The table lists the electron affinity, minimum direct gap, ionisation energy and mean nearest-neighbour distance of 8 films that contain fluorine, calculated with HSE06 in the unnamed code.

| crystal | crystal structure | film | electron affinity (eV) | minimum direct gap (eV) | ionisation energy (eV) | mean nearest-neighbour distance (Å) |
|---|---|---|---|---|---|---|
| La2SeNF(110) | C2/m | 11.4 Å | 2.14 | 3.077 | 5.09 | 2.45 |
| SrGeF6(110) | Fm-3m | 5.9 Å | 2.56 | 7.555 | 10.12 | 1.86 |
| BaMgF4(010) | Cmc2_1 | 14.6 Å | 0.87 | 8.575 | 9.42 | 2.08 |
| Ca2SF2(11-20) | P-3m1 | 9.7 Å | 1.29 | 3.941 | 5.22 | 2.39 |
| BaNiF6(11-20) | R-3m | 11.0 Å | 6.59 | 3.866 | 10.45 | 1.89 |
| CaF2(311) | fluorite | 16.3 Å | 1.20 | 7.629 | 8.81 | 2.27 |
| Sr2NF(001) | Fd-3m | 5.3 Å | 1.39 | 1.359 | 2.74 | 2.48 |
| BaAgSeF(100) | P4/nmm | 4.3 Å | 2.67 | 2.088 | 4.76 | 2.58 |

Among these crystals, the minimum direct gap is largest for BaMgF4(010) and smallest for Sr2NF(001), at 8.575 eV and 1.359 eV respectively. On the whole, the crystals whose mean nearest-neighbour distance is larger are those whose minimum direct gap is smaller. One counterexample is BaMgF4(010), whose mean nearest-neighbour distance of 2.08 Å is larger than that of SrGeF6(110) (1.86 Å), although its minimum direct gap, 8.575 eV, is larger than the 7.555 eV of SrGeF6(110).